Results for point defects in crystals that contain silicon: defect formation energy and maximum shift of a host atom

For 8 point defects in crystals that contain silicon, the defect formation energy and maximum shift of a host atom were calculated with MACE-MPA-0+D3(BJ) using MACE. The results are tabulated below.

| crystal | crystal structure | defect | defect formation energy (eV) | max. shift of a host atom (Å) |
|---|---|---|---|---|
| SiC | P6_3mc | C interstitial, cell of 33 atoms | 5.815 | 0.68 |
| SiO2 | C2 | O vacancy (site 5 of 5), cell of 23 atoms | 5.712 | 0.38 |
| ZnSiO3 | Imm2 | O vacancy (site 2 of 4), cell of 29 atoms | 4.974 | 0.33 |
| SnSiO4 | Cmmm | O vacancy (3-fold site), +0.8% biaxial strain in the (001) plane, cell of 23 atoms | 4.578 | 0.21 |
| Si5GeN8 | Pm | Ge-on-Si antisite (site 2 of 5), cell of 28 atoms | 2.433 | 0.09 |
| SiGeSn2O8 | I-4 | Si-on-Sn antisite (8-fold site), cell of 24 atoms | 0.108 | 0.36 |
| SiSnC2 | P3m1 | C vacancy (site 4 of 6), cell of 35 atoms | -0.871 | 0.18 |
| SiGeO4 | P-42_1m | Si-on-Ge antisite, cell of 24 atoms | -2.881 | 0.09 |

The defect formation energy mostly rose with the maximum shift of a host atom across the table. The Si-on-Sn antisite in SiGeSn2O8 (maximum shift of a host atom 0.36 Å, defect formation energy 0.108 eV) and the O vacancy in SnSiO4 (maximum shift of a host atom 0.21 Å, defect formation energy 4.578 eV) did not fit: the crystal with the larger maximum shift of a host atom had the lower defect formation energy. The mean defect formation energy was -0.113 eV for the 3 crystals that contain germanium and 4.042 eV for all other entries.